Density, entropy at 298 K and heat capacity at 300 K of crystals of three elements: calculated values

Using VASP at the PBEsol level, the density, entropy at 298 K and heat capacity at 300 K were worked out for 8 crystals of three elements, as the table shows.

```
crystal           density (g/cm³)  entropy at 298 K (J/(K·mol of atoms))  isobaric heat capacity at 300 K (J/(K·mol of atoms))
ZrNb2B6 (R-3m)               6.71                                   12.3                                                  16.3
ScAl3N4 (Pm-3m)              4.11                                   13.4                                                  18.0
Ta2VN3 (P-6m2)              12.63                                   15.2                                                  18.2
Sc2GaN3 (P-3m1)              5.27                                   17.3                                                  19.6
Ta3NbC4 (Pm-3m)             12.93                                   19.5                                                  18.6
Zn4Te3O (P-43m)              5.94                                   38.9                                                  23.8
InAg2Au (P-3m1)             12.03                                   47.7                                                  26.1
LiAg3Br4 (Pm-3m)             6.00                                   49.3                                                  26.2
```

Among these crystals, Ta3NbC4 had the highest density, at 12.93 g/cm³, and ScAl3N4 the lowest, at 4.11 g/cm³. Across these crystals, the entropy at 298 K and the density appeared to vary independently.